This table collects calculated values for 8 point defects in crystals that contain silicon. The properties shown are distance to the site's neighbours and change in volume per atom, and every value comes from PBEsol calculations in VASP.

```json
[
  {"crystal": "Si7SnC8", "crystal structure": "R3m", "defect": "14.3% P", "mean distance to neighbours (Å)": 1.87, "change in volume (%)": -0.49},
  {"crystal": "Si9Ge5", "crystal structure": "Imm2", "defect": "5.56% P", "mean distance to neighbours (Å)": 2.37, "change in volume (%)": -0.56},
  {"crystal": "Si5Ge3", "crystal structure": "P-43m", "defect": "Ga-doped, cell of 32 atoms", "mean distance to neighbours (Å)": 2.41, "change in volume (%)": 0.35},
  {"crystal": "Si3Ge", "crystal structure": "P-4m2", "defect": "In-doped, cell of 32 atoms", "mean distance to neighbours (Å)": 2.52, "change in volume (%)": 1.37},
  {"crystal": "CaMgSi", "crystal structure": "Pnma", "defect": "Ta-doped, cell of 24 atoms", "mean distance to neighbours (Å)": 3.09, "change in volume (%)": -4.34},
  {"crystal": "Co3NiSi8", "crystal structure": "Pm-3m", "defect": "Cu-doped, cell of 48 atoms", "mean distance to neighbours (Å)": 2.37, "change in volume (%)": 0.45},
  {"crystal": "CaSi", "crystal structure": "Cmcm", "defect": "6.25% Sb", "mean distance to neighbours (Å)": 2.71, "change in volume (%)": 1.41},
  {"crystal": "HfTi3Si8", "crystal structure": "Amm2", "defect": "Ga-doped, cell of 36 atoms", "mean distance to neighbours (Å)": 2.54, "change in volume (%)": 0.47}
]
```

The distance to the site's neighbours spans a range from 1.87 Å for Si7SnC8 with 14.3% P up to 3.09 Å for Ta-doped CaMgSi. These are the smallest and largest values in the table. Sorting the crystals by change in volume per atom does not bring any order into the distance to the site's neighbours. In this table, the two properties are not clearly related.